This table covers 15 point defects in crystals that contain tellurium. The columns give change in volume per atom and distance to the site's neighbours, calculated with r2SCAN using GPAW 26.7.0.

| crystal | crystal structure | defect | change in volume (%) | mean distance to neighbours (Å) |
|---|---|---|---|---|
| Te | P3_121 | 11.1% Ca | −2.150 | 3.160 |
| SnPbTeSe | R3m | 25% Cl | 2.017 | 3.148 |
| CdPbTeSe | R3m | 25% Cl | −1.220 | 3.099 |
| PdTe2 | Pa-3 | 12.5% Br | −0.014 | 2.911 |
| Ga2Te5 | I4/m | Sn-doped, cell of 28 atoms | 1.328 | 2.902 |
| Cd3Hg3TeSe5 | P3m1 | 16.7% In | 1.052 | 2.840 |
| Ga2TeSe2 | I4_1md | Sn-doped, cell of 40 atoms | 1.277 | 2.786 |
| RuTe2 | Pa-3 | Bi-doped, cell of 24 atoms | 0.774 | 2.763 |
| ZnTe | zinc blende | Ag-doped, cell of 32 atoms | 0.452 | 2.730 |
| NaAuTe | P6_3/mmc | Zn-doped, cell of 24 atoms | −1.687 | 2.698 |
| ScCuTeS | Pmm2 | Pb-doped, cell of 32 atoms | 4.006 | 2.696 |
| ZnHgTeS | R3m | In-doped, cell of 28 atoms | 1.056 | 2.606 |
| Zn2TeSe | P3m1 | 12.5% Al | 2.197 | 2.584 |
| Cd2HgTe2Se | P3m1 | 12.5% As | −2.245 | 2.575 |
| CaTe2 | Pa-3 | As-doped, cell of 24 atoms | −1.047 | 2.548 |

Of all entries, Te with 11.1% Ca has the largest distance to the site's neighbours (3.160 Å). As-doped CaTe2 has the smallest (2.548 Å). Between the distance to the site's neighbours and the change in volume per atom, this table shows no clear connection. The mean distance to the site's neighbours is 2.640 Å among the 3 crystals that contain zinc. It is 2.844 Å among the others. Consider Zn2TeSe with 12.5% Al and Cd2HgTe2Se with 12.5% As. Their distance to the site's neighbours is almost equal, at 2.584 Å and 2.575 Å. Their change in volume per atom is not, at 2.197 % and −2.245 %.